Calculated quantities: density and shear modulus. Set: 11 crystals that contain silicon. Method: PET-MAD-S 1.6. Program: UPET.

```
crystal,density (g/cm³),shear modulus (GPa)
Ta2SiGe (Pmmm),11.8,76
Ru2SiGe (P2_1),9.1,69
TaNbW2Si8 (P-1),8.7,156
TiTa2MoSi8 (Pmm2),7.1,69
Hf3SiSe8 (C2/m),6.9,39
SiSnC2 (P3m1),5.4,119
SiGe8Sn (Cm),5.1,36
SiGe3Sn2 (P3m1),5.1,30
ZrTiSi2 (P2_1/m),5.0,94
Si2Ge3C5 (Cm),4.9,152
Si5Sn3 (R3m),4.1,35
```

In this set of crystals, density shows no clear dependence on shear modulus. Of all entries, TaNbW2Si8 has the highest shear modulus, 156 GPa, and SiGe3Sn2 the lowest, 30 GPa.